Point defects in crystals that contain silicon and their calculated maximum shift of a host atom and outward shift of the neighbours

Calculated values of the maximum shift of a host atom and outward shift of the neighbours are reported for 14 point defects in crystals that contain silicon. All calculations were performed with GPAW 26.7.0 at the PBEsol level.

\begin{tabular}{lrrrr}
\hline
crystal & crystal structure & defect & max. shift of a host atom (Å) & mean outward shift of neighbours (Å) \\
\hline
Si3Ge & R3m & Ge-on-Si antisite (next to 4 Si), cell of 64 atoms & 0.039 & 0.04 \\
HfPdSi & Pnma & Hf vacancy, cell of 23 atoms & 0.105 & -0.03 \\
Si2GeSnC4 & Pm & Ge-on-Sn antisite, cell of 32 atoms & 0.126 & -0.12 \\
W2MoSi6 & C222 & W vacancy, cell of 35 atoms & 0.128 & -0.08 \\
TiWSi4 & F222 & Ti vacancy, cell of 35 atoms & 0.154 & -0.05 \\
Si2Ge3Sn & P3m1 & Sn-on-Si antisite (site 1 of 2), cell of 24 atoms & 0.211 & 0.15 \\
SiGe & Imm2 & Si vacancy, cell of 31 atoms & 0.345 & -0.24 \\
SiGe7 & P-4m2 & Ge vacancy (site 3 of 4), cell of 31 atoms & 0.420 & -0.41 \\
Si9Ge2C & P3m1 & Si vacancy (site 8 of 9), cell of 47 atoms & 0.486 & 0.24 \\
Si5Ge3 & Amm2 & Ge vacancy (next to 1 Ge and 3 Si), cell of 31 atoms & 0.630 & -0.33 \\
Si5C & P-6m2 & Si vacancy (site 1 of 5), cell of 35 atoms & 0.768 & 0.43 \\
Li2MgSi & P-43m & Mg vacancy (next to 8 Li, 2 Mg and 4 Si), cell of 31 atoms & 1.006 & -0.24 \\
Si2Ge5C5 & Pm & Si vacancy (3-fold site), cell of 23 atoms & 1.989 & 0.00 \\
Si7Ge & Amm2 & Si vacancy (site 1 of 5), cell of 31 atoms & 2.048 & -0.57 \\
\hline
\end{tabular}

The maximum shift of a host atom and the outward shift of the neighbours of the listed crystals do not appear to be correlated in any clear way. Among the crystals listed, the Si vacancy in Si7Ge exhibits the largest maximum shift of a host atom, at 2.048 Å, while the Ge-on-Si antisite in Si3Ge exhibits the smallest, at 0.039 Å.